Table of electron affinity and band gap for films that contain magnesium

The table lists electron affinity and band gap for 8 films that contain magnesium. All values were calculated with PBEsol in CP2K 2026.2. The geometries come from an earlier relaxation with PBE.

```
crystal,crystal structure,film,electron affinity (eV),band gap (eV)
MgCu2O3(100),Pmmn,8.1 Å,4.5,0.150
MgNiF4(100),Cmmm,6.6 Å,6.6,1.234
MgZnSe2(11-20),P3m1,6.2 Å,3.6,2.371
MgZn4S5(11-20),–,"8 Å, S at the surface",3.6,2.540
MgTi2O5(001),Cmcm,5.1 Å,3.5,2.688
Mg5ZnO6(100),C2/m,12.8 Å,2.2,3.009
Mg2ClF3(100),–,"9 Å, Cl at the surface",4.2,3.174
Mg2HF3(100),–,"9 Å, H at the surface",2.3,4.226
```

Where the band gap is larger, the electron affinity is mostly smaller. One exception is Mg2ClF3(100) against MgTi2O5(001). Mg2ClF3(100) has the larger band gap (3.174 eV against 2.688 eV), but its electron affinity is larger: 4.2 eV against 3.5 eV. The electron affinity ranges from 2.2 eV for Mg5ZnO6(100) to 6.6 eV for MgNiF4(100).